Results for crystals of space group C2/c: maximum atomic spin moments

This table holds calculated maximum atomic spin moments for 8 crystals of space group C2/c. The method was r2SCAN, run in VASP. The crystal structures were relaxed beforehand with PBE+U. The mean atomic mass was worked out from the formula. The calculations did not produce it.

| crystal | mean atomic mass (u) | max. spin moment of an atom (μB) |
|---|---|---|
| SrTaFeO5 | 50.55 | 4.01 |
| NaMnGe2O6 | 31.92 | 3.77 |
| Na4Co3Ag2O6 | 38.70 | 2.56 |
| VAsO4F | 29.84 | 1.02 |
| FeAg4SbO6 | 58.76 | 4.10 |
| Rb3Mn2O2F7 | 37.95 | 2.58 |
| Rb3V2O2F7 | 37.38 | 1.05 |
| Cr2Al2HgO7 | 39.21 | 2.86 |

In maximum atomic spin moment, FeAg4SbO6 leads the table with 4.10 μB. VAsO4F comes last with 1.02 μB. Crystals with a larger maximum atomic spin moment mostly have a higher mean atomic mass as well. NaMnGe2O6 is an exception. Its maximum atomic spin moment is larger than that of Na4Co3Ag2O6, 3.77 μB against 2.56 μB. Yet its mean atomic mass is lower, 31.92 u against 38.70 u. 3 crystals in the table contain fluorine. Their mean maximum atomic spin moment is 1.55 μB. The others average 3.46 μB.